The formation energy and mean nearest-neighbour distance of 12 crystals of three elements were computed at the PBEsol level with VASP 6.6.1. The table below collects the results.

```
crystal            formation energy (eV/atom)  mean nearest-neighbour distance (Å)
Pb3P2O8 (R-3m)                          -1.96                               1.7550
AlTlF4 (C2/c)                           -2.99                               1.9468
Hf3SnO8 (P-4m2)                         -3.14                               2.0453
Sc3NO3 (R-3m)                           -3.08                               2.0631
HfNb2O6 (P-3m1)                         -2.85                               2.1233
Ta3MoC2 (P3m1)                          -0.54                               2.1534
Co4NiSi10 (R-3m)                        -0.58                               2.2861
Al6Co2Pt (Immm)                         -0.48                               2.4393
Cu5Au3Sb8 (P-3m1)                       -0.03                               2.6579
Hg4TeSe3 (Pmm2)                         -0.18                               2.6815
Cu3Au3Sn2 (Pmm2)                        -0.03                               2.6952
In3Br2Cl (P-6m2)                        -0.69                               3.1889
```

A higher formation energy generally went together with a larger mean nearest-neighbour distance. One exception was Pb3P2O8: its formation energy was higher than that of Sc3NO3 (-1.96 eV/atom against -3.08 eV/atom), yet its mean nearest-neighbour distance was smaller (1.7550 Å against 2.0631 Å). Of all entries, the mean nearest-neighbour distance of In3Br2Cl was largest (3.1889 Å), and that of Pb3P2O8 was smallest (1.7550 Å).